Calculated values of minimum optical phonon frequency, maximum zone-centre phonon frequency without LO shift and formation energy for crystals that contain oxygen

Calculations with MACE-MPA-0 in MACE were made for 10 crystals that contain oxygen, and the minimum optical phonon frequency, maximum zone-centre phonon frequency without LO shift and formation energy obtained from them are listed below.

| crystal | min. optical phonon at Γ (cm⁻¹) | max. phonon at Γ, no LO shift (cm⁻¹) | formation energy (eV/atom) |
|---|---|---|---|
| HfNbGe2O6 (P4/mmm) | -295.33 | 736.6 | -2.08 |
| ZnIn2GeO6 (I4/m) | -274.67 | 819.2 | -1.46 |
| ZrHf4Pb5O15 (Cmm2) | -59.57 | 730.2 | -2.70 |
| SrZrTiPbO6 (Pmm2) | 20.10 | 736.4 | -2.93 |
| MgTiO3 (Cm) | 20.77 | 779.9 | -2.97 |
| Sr2TiGeO6 (Fm-3m) | 32.46 | 764.5 | -2.86 |
| ZrNbO4 (P-4m2) | 39.30 | 566.0 | -2.95 |
| LaLuO3 (Pnma) | 72.03 | 602.0 | -3.74 |
| LiLuO2 (R-3m) | 85.36 | 505.7 | -3.11 |
| LuTaO4 (P2_1) | 98.73 | 776.1 | -3.42 |

Where the minimum optical phonon frequency was higher, the formation energy was mostly lower. This did not hold for ZnIn2GeO6 and HfNbGe2O6. The minimum optical phonon frequency of ZnIn2GeO6 was higher (-274.67 cm⁻¹ against -295.33 cm⁻¹), while its formation energy was higher (-1.46 eV/atom against -2.08 eV/atom). The values of the minimum optical phonon frequency spanned the range between HfNbGe2O6, with -295.33 cm⁻¹, and LuTaO4, with 98.73 cm⁻¹.

Following common practice, imaginary phonon frequencies were entered in the table as negative values. A structure with one or more of them was regarded as unstable in that form.